### The Young's modulus, bulk modulus, Debye temperature and mean nearest-neighbour distance of crystals of space group R-3m

For this comparison I took 17 crystals of space group R-3m and calculated their Young's modulus, bulk modulus, Debye temperature and mean nearest-neighbour distance with MACE-MPA-0, using MACE.

\begin{tabular}{lrrrr}
\hline
crystal & Young's modulus (GPa) & bulk modulus (GPa) & elastic Debye temperature (K) & mean nearest-neighbour distance (Å) \\
\hline
MoSiN2 & 315.8 & 305.05 & 664 & 2.0287 \\
CaNiO2 & 221.6 & 146.14 & 635 & 2.2252 \\
TiMoN2 & 301.0 & 278.24 & 618 & 2.1269 \\
NbV4N5 & 263.7 & 273.14 & 613 & 2.0529 \\
YSc2Ga2N5 & 215.0 & 182.08 & 564 & 2.2228 \\
Al3InCd2O8 & 170.1 & 151.85 & 500 & 2.0020 \\
KGaO2 & 140.0 & 103.51 & 490 & 2.2188 \\
Co3Rh & 280.9 & 209.60 & 489 & 2.4997 \\
V2Ir3Ru3 & 449.8 & 307.89 & 481 & 2.7073 \\
Al2PN & 96.2 & 115.27 & 470 & 2.2170 \\
Hf4NbN5 & 322.2 & 280.22 & 460 & 2.2430 \\
TiCo4W & 221.2 & 197.15 & 408 & 2.4635 \\
Ta2Al3Pt & 259.0 & 208.94 & 395 & 2.6362 \\
GaP & 104.6 & 84.26 & 383 & 2.3017 \\
Sc3InFe2S8 & 62.2 & 79.87 & 310 & 2.4125 \\
Zr7Co6 & 111.2 & 136.03 & 304 & 2.6539 \\
Ge3Sn3P8 & 46.8 & 68.64 & 234 & 2.4741 \\
\hline
\end{tabular}

Of all the crystals in the table, V2Ir3Ru3 has the largest mean nearest-neighbour distance, 2.7073 Å. The smallest mean nearest-neighbour distance, 2.0020 Å, belongs to Al3InCd2O8. As a rule of thumb, the Debye temperature and the mean nearest-neighbour distance pull in opposite directions here: where the Debye temperature is higher, the mean nearest-neighbour distance tends to be smaller. The tendency does not hold for V2Ir3Ru3 compared with Sc3InFe2S8. Although the Debye temperature of V2Ir3Ru3 is higher (481 K against 310 K), its mean nearest-neighbour distance, 2.7073 Å, is larger than the 2.4125 Å of Sc3InFe2S8. KGaO2 and V2Ir3Ru3 have almost the same Debye temperature, 490 K and 481 K, but clearly different mean nearest-neighbour distances: 2.2188 Å and 2.7073 Å.